Calculated mean nearest-neighbour distance, longitudinal speed of sound and Young's modulus of crystals that contain hafnium

The table gives mean nearest-neighbour distance, longitudinal speed of sound and Young's modulus for 14 crystals that contain hafnium, calculated with HSE06 in the unnamed plane-wave code.

```
crystal            mean nearest-neighbour distance (Å)  longitudinal speed of sound (km/s)  Young's modulus (GPa)
HfTiO4 (I4_1md)                                 1.9614                                7.29                 282.03
HfVSn2O8 (Immm)                                 1.9861                                7.20                 277.14
MgHfN2 (P3m1)                                   2.0743                                6.10                 201.93
HfTa3CN3 (Pm-3m)                                2.2154                                6.18                 435.13
HfTi2C3 (Immm)                                  2.1799                                8.14                 473.09
HfZn3Ga3 (R-3m)                                 2.7733                                4.41                 123.91
Hf3VCo4 (Im-3m)                                 2.7192                                4.83                 220.44
HfZn3AlGa2 (C2/m)                               2.7675                                4.66                 130.80
Zr3HfCN3 (Pm-3m)                                2.2917                                7.73                 459.24
HfSnO4 (Cmmm)                                   2.0672                                6.65                 272.36
Hf3C2N (I4/mmm)                                 2.2898                                6.47                 501.97
HfV3Co4 (Im-3m)                                 2.5938                                5.77                 246.56
Hf3TiO8 (Immm)                                  2.0107                                6.77                 286.27
HfTi3CN3 (Pm-3m)                                2.1622                                8.50                 485.79
```

At the top of the range in Young's modulus stands Hf3C2N, with 501.97 GPa. At the bottom stands HfZn3Ga3, with 123.91 GPa. A higher longitudinal speed of sound tends to go with a higher Young's modulus, though not in every case. HfTiO4 goes against this. Its longitudinal speed of sound is higher than that of Hf3C2N (7.29 km/s against 6.47 km/s), yet its Young's modulus is lower (282.03 GPa against 501.97 GPa). Taking the 5 crystals that contain carbon, the Young's modulus averages 471.04 GPa, against 226.83 GPa for the remainder.